The electron mean free path at 300 K, mean nearest-neighbour distance and formation energy of 18 crystals that contain ruthenium were calculated with PBEsol in the unnamed code and are listed below. The mean atomic mass follows directly from the formula and was not calculated.

| crystal | structure | electron mean free path at 300 K (nm) | mean nearest-neighbour distance (Å) | mean atomic mass (u) | formation energy (eV/atom) |
|---|---|---|---|---|---|
| NiRu | P4/mmm | 4.5 | 2.559 | 79.9 | 0.16 |
| TiCuRuW | P4mm | 9.5 | 2.578 | 99.1 | −0.09 |
| NbRuMoC | P-6m2 | 2.9 | 2.268 | 75.5 | −0.20 |
| Ta2RuW | Heusler | 30.8 | 2.747 | 161.7 | −0.27 |
| Ir3Ru3W2 | P-6m2 | 13.8 | 2.686 | 155.9 | −0.28 |
| Al5Ru | I4/mcm | 4.7 | 2.554 | 39.3 | −0.31 |
| NbPtRu2 | P4/mmm | 8.7 | 2.731 | 122.5 | −0.41 |
| Al3Cu2Ru | P4/mmm | 22.6 | 2.554 | 51.5 | −0.42 |
| Ti3Ru2W | P4/mmm | 10.7 | 2.656 | 88.3 | −0.49 |
| LaGaRu | P4/nmm | 6.0 | 2.686 | 103.2 | −0.51 |
| TaAl3Ru2 | P4mm | 5.3 | 2.573 | 77.3 | −0.54 |
| Hf2RuC | P6_3/mmc | 3.5 | 2.388 | 117.5 | −0.56 |
| Al3NiRu2 | P4/mmm | 9.9 | 2.539 | 57.0 | −0.67 |
| Al3NiRu2 | P-3m1 | 39.8 | 2.517 | 57.0 | −0.71 |
| RuSi | CsCl type | 42.5 | 2.520 | 64.6 | −0.72 |
| LuRu2Si2 | I4/mmm | 7.9 | 2.503 | 86.7 | −0.89 |
| IrRuO4 | Cmmm | 12.7 | 1.943 | 59.5 | −1.01 |
| Zr2RuN | P6_3/mmc | 6.7 | 2.388 | 74.4 | −1.02 |

Electron mean free path at 300 K: maximum 42.5 nm (RuSi), minimum 2.9 nm (NbRuMoC). There is no clear relation between the formation energy and the electron mean free path at 300 K of these crystals.